**Isotopically pure lattice thermal conductivity at 300 K, Poisson's ratio and bulk modulus of crystals of two elements**

Each row is one of 11 crystals of two elements, with its calculated isotopically pure lattice thermal conductivity at 300 K, Poisson's ratio and bulk modulus. The method was PET-MAD-S 1.6, and the program was UPET 0.3.1.

| crystal | lattice thermal conductivity at 300 K, single isotopes (W/(m K)) | Poisson's ratio | bulk modulus (GPa) |
|---|---|---|---|
| HgTe (zinc blende) | 1.46 | 0.399 | 37.5 |
| ScN (P6_3/mmc) | 70.41 | 0.309 | 155.0 |
| SiC (P3m1) | 452.98 | 0.176 | 199.3 |
| BeS (zinc blende) | 177.05 | 0.216 | 95.4 |
| ZnSe (zinc blende) | 23.32 | 0.286 | 60.7 |
| SrCl2 (fluorite) | 2.66 | 0.330 | 38.8 |
| MgO (zinc blende) | 124.93 | 0.319 | 122.4 |
| Si5Ge (P3m1) | 79.47 | 0.238 | 84.6 |
| SiC (zinc blende) | 530.15 | 0.171 | 203.9 |
| SiC (wurtzite) | 510.59 | 0.174 | 206.0 |
| MgSe (wurtzite) | 25.53 | 0.339 | 47.5 |

Crystals with a higher bulk modulus tend to have a higher isotopically pure lattice thermal conductivity at 300 K. ScN breaks the tendency. With 155.0 GPa, its bulk modulus is higher than the 95.4 GPa of BeS. Its isotopically pure lattice thermal conductivity at 300 K of 70.41 W/(m K) is lower than the 177.05 W/(m K) of BeS.